Summary of outward shift of the neighbours, maximum shift of a host atom and defect formation energy for point defects in crystals that contain germanium

This memo collects calculated outward shift of the neighbours, maximum shift of a host atom and defect formation energy for 13 point defects in crystals that contain germanium. The calculations were run with PET-MAD-S 1.6+D3(BJ) in UPET.

| crystal | crystal structure | defect | mean outward shift of neighbours (Å) | max. shift of a host atom (Å) | defect formation energy (eV) |
|---|---|---|---|---|---|
| SiGe2Sn | I-42d | Si-on-Ge antisite, −3% biaxial strain in the (001) plane, cell of 32 atoms | -0.036 | 0.037 | 0.086 |
| SiGe4 | C2/m | Si-on-Ge antisite (site 2 of 4), cell of 30 atoms | -0.046 | 0.047 | 0.010 |
| Ti2Pt2SiGe | R3m | Si vacancy, cell of 23 atoms | 0.059 | 0.062 | 3.770 |
| Si2GeN4 | P2_1/m | Si-on-Ge antisite, cell of 28 atoms | -0.076 | 0.083 | -2.574 |
| Si3Ge3N8 | P-6 | N vacancy (next to 2 Ge and 1 Si), cell of 27 atoms | -0.053 | 0.133 | 3.501 |
| Ge3N4 | P31c | N vacancy (site 2 of 4), cell of 27 atoms | -0.082 | 0.150 | 2.567 |
| GeSnSe3S | P3m1 | Se vacancy (site 3 of 3), cell of 23 atoms | 0.182 | 0.183 | 0.917 |
| Zn2SiGeAs4 | I-4 | Zn vacancy (site 1 of 2), cell of 39 atoms | -0.228 | 0.239 | 2.034 |
| CuAgHgGeTe4 | I-4 | Ag vacancy, cell of 31 atoms | -0.243 | 0.265 | 0.314 |
| SiGeSnN4 | Pm | Si-on-Sn antisite (site 1 of 2), cell of 28 atoms | -0.262 | 0.406 | -4.252 |
| Ge5Sn3 | P3m1 | Sn vacancy (site 2 of 3), cell of 31 atoms | -0.402 | 0.446 | 2.499 |
| GeSn3Se8 | P2/m | Se vacancy (site 2 of 4), cell of 23 atoms | 0.182 | 0.738 | 0.772 |
| GeS2 | I-42d | Ge vacancy, cell of 29 atoms | -0.600 | 0.945 | 2.966 |

The highest defect formation energy in the table belongs to the Si vacancy in Ti2Pt2SiGe (3.770 eV), and the lowest belongs to the Si-on-Sn antisite in SiGeSnN4 (-4.252 eV). There is no clear connection between the defect formation energy and the maximum shift of a host atom of these crystals.